**On the maximum atomic spin moment and formation energy of crystals that contain oxygen**

Using VASP 6.6.1 with PBEsol, the maximum atomic spin moment and formation energy were computed for 6 crystals that contain oxygen. The table below summarises the results. The mean atomic mass given in the table was not a result of the calculations but followed from the chemical formula.

| crystal | structure | max. spin moment of an atom (μB) | formation energy (eV/atom) | mean atomic mass (u) |
|---|---|---|---|---|
| Ti2TaNbO8 | Immm | 0.270 | -2.94 | 41.5 |
| NaV2O5 | Pmmn | 0.534 | -2.41 | 25.6 |
| TaVO4 | Pmn2_1 | 1.720 | -2.66 | 49.3 |
| CrSiO4 | Cmmm | 2.024 | -2.36 | 24.0 |
| Cd2Co3O5 | I-4m2 | 2.423 | -0.79 | 48.2 |
| TiMn2O4 | spinel | 4.345 | -2.09 | 31.7 |

- Of the crystals in the table, TiMn2O4 had the largest maximum atomic spin moment, at 4.345 μB, and Ti2TaNbO8 the smallest, at 0.270 μB.
- The table showed a tendency for the formation energy to be higher in crystals where the maximum atomic spin moment was larger.
- Compared with NaV2O5, TaVO4 had a larger maximum atomic spin moment, 1.720 μB against 0.534 μB, and yet a lower formation energy, -2.66 eV/atom against -2.41 eV/atom, contrary to the tendency.